**Results for crystals that contain tin: Debye temperature, density and shear modulus**

Listed in the table are the Debye temperature, density and shear modulus of 11 crystals that contain tin, computed with GFN1-xTB using the tblite 0.8.0 code.

\begin{tabular}{lrrr}
\hline
crystal & elastic Debye temperature (K) & density (g/cm³) & shear modulus (GPa) \\
\hline
Si5Sn2Pb (Cmm2) & 241 & 4.74 & 21 \\
Si4SnC5 (P3m1) & 788 & 4.15 & 122 \\
GeSn (P-3m1) & 168 & 5.56 & 13 \\
Si9Ge2Sn (Fmm2) & 367 & 2.96 & 30 \\
Si5SnC6 (R3) & 801 & 3.96 & 119 \\
Si2Ge3Sn (Cc) & 317 & 4.45 & 34 \\
Si7Sn (P-43m) & 435 & 2.85 & 40 \\
Si4Ge5Sn (Cm) & 339 & 4.12 & 36 \\
Si5GeSn2 (Cmm2) & 328 & 3.96 & 32 \\
GeSnC14 (Amm2) & 1183 & 5.20 & 249 \\
Si11Sn (Cm) & 473 & 2.61 & 43 \\
\hline
\end{tabular}

A higher shear modulus and a higher Debye temperature tend to go together in these crystals, even if not every crystal fits the pattern. Look at Si2Ge3Sn and Si9Ge2Sn to see that the rule is not strict: Si2Ge3Sn has a higher shear modulus (34 GPa against 30 GPa), but a lower Debye temperature (317 K against 367 K). The shear modulus is highest for GeSnC14 (249 GPa) and lowest for GeSn (13 GPa). If we separate out the 3 crystals that contain carbon, their shear modulus averages 163 GPa, against 31 GPa for the others.